# Maximum shift of a host atom and defect formation energy of silicon interstitials

The table lists the maximum shift of a host atom and defect formation energy of 12 silicon interstitials, all calculated with PET-OMAD-S in UPET.

```json
[
  {"crystal": "Y2Sc2Si3", "crystal structure": "P-6m2", "defect": "Si interstitial, cell of 29 atoms", "max. shift of a host atom (Å)": 1.643, "defect formation energy (eV)": -1.58},
  {"crystal": "Al8Si3C3", "crystal structure": "Cm", "defect": "Si interstitial, cell of 29 atoms", "max. shift of a host atom (Å)": 2.209, "defect formation energy (eV)": 0.72},
  {"crystal": "Zr3Cu4Si2", "crystal structure": "P-62m", "defect": "Si interstitial, cell of 28 atoms", "max. shift of a host atom (Å)": 1.726, "defect formation energy (eV)": 1.78},
  {"crystal": "LaRhSi3", "crystal structure": "I4mm", "defect": "Si interstitial, cell of 26 atoms", "max. shift of a host atom (Å)": 1.076, "defect formation energy (eV)": 2.00},
  {"crystal": "CaZn2Si2", "crystal structure": "Imm2", "defect": "Si interstitial, cell of 26 atoms", "max. shift of a host atom (Å)": 1.100, "defect formation energy (eV)": 2.25},
  {"crystal": "SiGe5", "crystal structure": "P3m1", "defect": "Si interstitial, cell of 25 atoms", "max. shift of a host atom (Å)": 1.484, "defect formation energy (eV)": 3.11},
  {"crystal": "Si2Ge", "crystal structure": "P-3m1", "defect": "Si interstitial, −1.2% biaxial strain in the (0001) plane, cell of 55 atoms", "max. shift of a host atom (Å)": 0.097, "defect formation energy (eV)": 3.26},
  {"crystal": "SiGe7", "crystal structure": "P-4m2", "defect": "Si interstitial, cell of 33 atoms", "max. shift of a host atom (Å)": 0.184, "defect formation energy (eV)": 3.27},
  {"crystal": "Si9Ge", "crystal structure": "Cm", "defect": "Si interstitial, cell of 31 atoms", "max. shift of a host atom (Å)": 0.129, "defect formation energy (eV)": 3.36},
  {"crystal": "Si5Ge2SnC4", "crystal structure": "Cm", "defect": "Si interstitial, cell of 25 atoms", "max. shift of a host atom (Å)": 1.165, "defect formation energy (eV)": 3.37},
  {"crystal": "HfTi3Si4", "crystal structure": "Pm", "defect": "Si interstitial, cell of 33 atoms", "max. shift of a host atom (Å)": 0.305, "defect formation energy (eV)": 3.39},
  {"crystal": "Zr2HfTiSi4", "crystal structure": "Pm", "defect": "Si interstitial, cell of 33 atoms", "max. shift of a host atom (Å)": 0.432, "defect formation energy (eV)": 3.64}
]
```

Crystals with a larger maximum shift of a host atom tend to have a lower defect formation energy. Not every pair fits, however. Compared with the Si interstitial in Si2Ge, the Si interstitial in Zr2HfTiSi4 has the larger maximum shift of a host atom, 0.432 Å against 0.097 Å, and still its defect formation energy of 3.64 eV is higher than the 3.26 eV of the Si interstitial in Si2Ge. The maximum shift of a host atom ranges from 0.097 Å for the Si interstitial in Si2Ge up to 2.209 Å for the Si interstitial in Al8Si3C3.

The defect energies are for neutral defects, with atoms exchanged with the pure elements.